### Minimum direct gaps for crystals of space group R32

Below are minimum direct gaps for 12 crystals of space group R32. The values were computed with mBJ, using VASP 6.6.1. Structures: relaxed with PBE prior to these calculations. Unlike the other values, the mean atomic mass is not computed. It is derived from the formula.

```
crystal     mean atomic mass (u)  minimum direct gap (eV)
RbBe2BO3F2                 22.26                     9.79
SiO2                       20.03                     8.97
Mg2SiCO6                   18.47                     6.73
Sr2SiCO6                   31.13                     6.11
AlGaO3                     28.94                     5.79
ScGaO3                     32.54                     5.65
AlInO3                     37.96                     4.34
ScAl5N6                    21.99                     3.98
Al5GaN6                    24.06                     3.96
RbHg2BO3F2                 64.83                     3.71
GaInO3                     46.51                     3.50
Ag3SI                      96.51                     2.01
```

As a tendency, minimum direct gap is smaller in crystals whose mean atomic mass is higher. Compare Sr2SiCO6 and ScAl5N6: mean atomic mass 31.13 u against 21.99 u, minimum direct gap 6.11 eV against 3.98 eV. Here the higher mean atomic mass comes with a minimum direct gap that is larger.

A further exception is ScGaO3. Its mean atomic mass of 32.54 u is higher than that of Al5GaN6 (24.06 u), but its minimum direct gap of 5.65 eV is larger than the 3.96 eV of Al5GaN6. The mean minimum direct gap is 6.07 eV among the 9 crystals that contain oxygen and 3.32 eV among the others. RbBe2BO3F2 has the largest minimum direct gap in the table (9.79 eV), Ag3SI the smallest (2.01 eV). Although RbBe2BO3F2 and ScAl5N6 are nearly equal in mean atomic mass, at 22.26 u and 21.99 u, their minimum direct gap differs clearly, at 9.79 eV and 3.98 eV.